Here are 13 point defects in crystals that contain sulfur with their maximum shift of a host atom, defect formation energy and outward shift of the neighbours. None of these numbers were measured. They come from r2SCAN calculations run in VASP 6.6.1.

| crystal | crystal structure | defect | max. shift of a host atom (Å) | defect formation energy (eV) | mean outward shift of neighbours (Å) |
|---|---|---|---|---|---|
| Cd6SeS5 | Cm | S vacancy (site 2 of 5), cell of 35 atoms | 0.662 | 3.01 | -0.24 |
| PdSnS | Pca2_1 | S-on-Pd antisite, cell of 24 atoms | 0.241 | 1.20 | 0.17 |
| Ge4Te3S | Pm | Ge vacancy (next to 2 S and 2 Te), cell of 31 atoms | 0.854 | -0.29 | 0.26 |
| ScBiSO2 | P-6m2 | O vacancy (4-fold site), cell of 29 atoms | 0.117 | 3.69 | -0.05 |
| TiP2S6 | Fdd2 | Ti vacancy, cell of 35 atoms | 1.333 | 7.41 | -0.10 |
| Ni3Pb2S2 | R-3m | Pb vacancy (8-fold site), cell of 27 atoms | 0.048 | 1.67 | 0.04 |
| Ga4TeSeS2 | – | Te-on-Se antisite, sheet, cell of 32 atoms | 0.071 | 0.79 | 0.05 |
| Cd3Se2S | I-4m2 | Cd vacancy (next to 4 Se), cell of 29 atoms | 0.215 | 3.92 | -0.21 |
| Hg2SeS | P-4m2 | Se-on-S antisite, cell of 32 atoms | 0.089 | -0.10 | 0.09 |
| HgPbS2 | R3m | Hg-on-Pb antisite, cell of 28 atoms | 0.385 | 0.96 | 0.08 |
| Be4CdSe2S3 | R3m | Be vacancy (site 2 of 4), cell of 29 atoms | 0.083 | 4.12 | 0.07 |
| ZnCd2SeS2 | P3m1 | Se vacancy, cell of 23 atoms | 0.554 | 2.45 | -0.30 |
| Na3TaS4 | P-43m | Ta vacancy, cell of 31 atoms | 0.471 | 10.13 | -0.47 |

Sort the crystals by outward shift of the neighbours, and the defect formation energy mostly falls as you go. The Be vacancy in Be4CdSe2S3 and the Se vacancy in ZnCd2SeS2 go against the trend. The outward shift of the neighbours is 0.07 Å for the Be vacancy in Be4CdSe2S3 and -0.30 Å for the Se vacancy in ZnCd2SeS2. But the defect formation energy is 4.12 eV for the Be vacancy in Be4CdSe2S3 and 2.45 eV for the Se vacancy in ZnCd2SeS2, so it is higher for the Be vacancy in Be4CdSe2S3. The outward shift of the neighbours ranges from -0.47 Å for the Ta vacancy in Na3TaS4 up to 0.26 Å for the Ge vacancy in Ge4Te3S.

Each defect is neutral. Its energy is given for atoms exchanged with the pure elements.